**Computed maximum atomic spin moment and maximum gap near the Fermi level of selected point defects in crystals that contain tin**

Using the unnamed code at the r2SCAN level, we calculated the maximum atomic spin moment and maximum gap near the Fermi level of 9 point defects in crystals that contain tin. The values are listed below. Each crystal structure was first relaxed with PBE, and the calculations were then performed on the relaxed structures.

| crystal | crystal structure | defect | max. spin moment of an atom (μB) | max. gap near the Fermi level (eV) |
|---|---|---|---|---|
| MgZnSn4O10 | Amm2 | Ga-doped, cell of 48 atoms | 0.130 | 1.72 |
| Mg2Zn3SnSe3S3 | P31m | Sb-doped, cell of 36 atoms | 0.162 | 0.23 |
| Zn2GeSnN4 | Pc | Zn vacancy (site 2 of 2), cell of 31 atoms | 0.354 | 0.83 |
| SnSe2 | I-42d | As-doped, cell of 30 atoms | 0.437 | 0.96 |
| SnS2 | Fd-3m | Sn vacancy, cell of 47 atoms | 0.483 | 0.60 |
| TiSn3O8 | C222 | F interstitial, cell of 37 atoms | 0.658 | 1.56 |
| SiGeSnN4 | Pm | V-doped, cell of 28 atoms | 0.706 | 1.20 |
| SnPN3 | Amm2 | P vacancy, cell of 29 atoms | 1.048 | 0.59 |
| TiMn2SnO6 | R3 | Bi-doped, cell of 40 atoms | 4.146 | 1.18 |

At the top of the range for maximum gap near the Fermi level is Ga-doped MgZnSn4O10, with 1.72 eV. At the bottom is Sb-doped Mg2Zn3SnSe3S3, with 0.23 eV. For this set of crystals, the maximum gap near the Fermi level neither rises nor falls consistently with the maximum atomic spin moment. The mean maximum gap near the Fermi level is 1.49 eV among the 3 crystals that contain oxygen and 0.73 eV among the remainder.